Minimum direct gaps of crystals that contain sulfur

We ran HSE06@PBE calculations in GPAW 26.7.0 on 7 crystals that contain sulfur, and the table shows the resulting minimum direct gaps. Before these calculations, all structures were relaxed with PBE. Note on the columns: the mean atomic mass follows from the formula alone and does not depend on the calculations.

```json
[
  {"crystal": "AlInHgSe2S2", "structure": "C2", "minimum direct gap (eV)": 2.1, "mean atomic mass (u)": 80.6},
  {"crystal": "MgZn3Se2S2", "structure": "P3m1", "minimum direct gap (eV)": 2.4, "mean atomic mass (u)": 55.3},
  {"crystal": "InSbTeS2", "structure": "Imm2", "minimum direct gap (eV)": 0.6, "mean atomic mass (u)": 85.7},
  {"crystal": "ZnS", "structure": "P3m1", "minimum direct gap (eV)": 3.2, "mean atomic mass (u)": 48.7},
  {"crystal": "MgZn3S4", "structure": "Cm", "minimum direct gap (eV)": 3.4, "mean atomic mass (u)": 43.6},
  {"crystal": "Mg2TeS", "structure": "P-4m2", "minimum direct gap (eV)": 2.5, "mean atomic mass (u)": 52.1},
  {"crystal": "BaSnS3", "structure": "P6_3/mmc", "minimum direct gap (eV)": 1.4, "mean atomic mass (u)": 70.4}
]
```

As a rule of thumb for this table, a larger minimum direct gap goes along with a lower mean atomic mass, though not in every case. One exception to this is AlInHgSe2S2, which has a larger minimum direct gap than BaSnS3 (2.1 eV against 1.4 eV), yet its mean atomic mass of 80.6 u is higher than the 70.4 u of BaSnS3.